Mean nearest-neighbour distance, band gap and effective hole mass for a set of crystals that contain oxygen

For this exercise I calculated the mean nearest-neighbour distance, band gap and effective hole mass of 11 crystals that contain oxygen with WC, running SIESTA 5.4.2, and collected the results in the table below.

<table>
<tr><th>crystal</th><th>structure</th><th>mean nearest-neighbour distance (Å)</th><th>band gap (eV)</th><th>hole mass (mₑ)</th></tr>
<tr><td>MgHgO2</td><td>R-3m</td><td>2.0221</td><td>1.7</td><td>1.305</td></tr>
<tr><td>LiCoO2</td><td>R-3m</td><td>1.9585</td><td>0.9</td><td>3.740</td></tr>
<tr><td>NaLuTi2O6</td><td>Amm2</td><td>1.9723</td><td>2.3</td><td>1.436</td></tr>
<tr><td>ScZn2Al3O8</td><td>R-3m</td><td>1.9428</td><td>3.7</td><td>1.348</td></tr>
<tr><td>Hf3GeO8</td><td>Immm</td><td>1.9897</td><td>2.0</td><td>1.820</td></tr>
<tr><td>K2Sn2O3</td><td>I2_13</td><td>2.2952</td><td>1.0</td><td>0.183</td></tr>
<tr><td>Zr2HfTiO8</td><td>Cm</td><td>2.0053</td><td>2.8</td><td>3.106</td></tr>
<tr><td>Lu2ScAlO6</td><td>C2/m</td><td>1.9751</td><td>3.8</td><td>1.188</td></tr>
<tr><td>Y2ScAlO6</td><td>R3</td><td>2.0191</td><td>4.6</td><td>1.808</td></tr>
<tr><td>BaCaTi2O6</td><td>Amm2</td><td>2.0097</td><td>2.0</td><td>1.252</td></tr>
<tr><td>SrZr2PbO6</td><td>Cmmm</td><td>2.1955</td><td>2.9</td><td>0.518</td></tr>
</table>

Band gap does not follow mean nearest-neighbour distance here in any way I can make out. No crystal in the table has a band gap above that of Y2ScAlO6 (4.6 eV) or below that of LiCoO2 (0.9 eV). The mean nearest-neighbour distance of Y2ScAlO6 (2.0191 Å) is close to that of BaCaTi2O6 (2.0097 Å). Their band gaps, 4.6 eV and 2.0 eV, differ clearly.